For 15 films that contain cobalt, I give the density of states near the Fermi level, surface energy and net spin moment per atom below. These are calculated values, obtained with PBEsol as implemented in GPAW.

\begin{tabular}{lrrrrr}
\hline
crystal & crystal structure & film & DOS within 0.2 eV of the Fermi level (states/eV per atom) & surface energy (J/m²) & net moment per atom (μB) \\
\hline
Co2Cu3(001) & Immm & 6.3 Å & 1.4 & 3.28 & 0.75 \\
CoNi3(0001) & P6\_3/mmc & 8.0 Å & 1.4 & 2.28 & 0.96 \\
Co2Rh(10-10) & P-3m1 & 6.7 Å & 1.3 & 2.96 & 1.25 \\
Co3Pd2(001) & C2/m & 4.1 Å & 1.3 & 2.26 & 1.32 \\
CoPt(11-20) & WC type & 9.4 Å & 1.3 & 2.45 & 1.13 \\
FeCoPd(110) & I4mm & 7.8 Å & 1.1 & 2.24 & 1.65 \\
FeCoNiPt(110) & Pmm2 & 8.4 Å & 1.0 & 2.12 & 1.41 \\
Mn2CoPd(110) & P4/mmm & 8.3 Å & 1.0 & 2.20 & 2.22 \\
CoCu3Ag(010) & Imm2 & 3.6 Å & 1.0 & 1.73 & 0.37 \\
FeCo2WP2(100) & Pmn2\_1 & 5.4 Å & 0.9 & 2.57 & 0.13 \\
Fe3Co2Ni(100) & Cmmm & 7.6 Å & 0.9 & 2.63 & 2.09 \\
ZnCo(11-20) & WC type & 6.4 Å & 0.8 & 1.82 & 0.68 \\
Co2Ag(110) & I4/mmm & 7.5 Å & 0.8 & 1.90 & 1.14 \\
CoSi2(110) & P4/mmm & 3.8 Å & 0.6 & 1.67 & 0.00 \\
NaCoO2(010) & Pmmn & 4.3 Å & 0.5 & 0.31 & 0.50 \\
\hline
\end{tabular}

For surface energy, the range runs from 0.31 J/m² for NaCoO2(010) up to 3.28 J/m² for Co2Cu3(001). Where the surface energy is higher, the density of states near the Fermi level is usually higher too. Compare Fe3Co2Ni(100) with FeCoPd(110): Fe3Co2Ni(100) has the higher surface energy (2.63 J/m² versus 2.24 J/m²), but a density of states near the Fermi level (0.9 states/eV per atom) that is lower than that of FeCoPd(110) (1.1 states/eV per atom).